**Calculated effective electron mass and band gap of crystals that contain oxygen**

The table lists the effective electron mass and band gap of 8 crystals that contain oxygen, calculated with PBE in Quantum ESPRESSO.

```
crystal     structure  electron mass (mₑ)  band gap (eV)
Y2GaInO6        P-6m2                 0.4            2.2
BiAsO4           Cmcm                 0.5            1.9
LuScSiGeO7         P1                 0.5            4.6
LiRePb2O6       Fm-3m                 0.7            1.4
Ba2ScTaO6        Amm2                 0.7            1.6
MgMoPb2O6        C2/m                 1.0            1.4
TiO2           P6_222                 1.2            3.4
La2ZnO4          Cmce                 1.3            2.2
```

Across this table, effective electron mass and band gap are not clearly related. At 1.3 mₑ, the effective electron mass of La2ZnO4 is the largest in the table. At 0.4 mₑ, that of Y2GaInO6 is the smallest.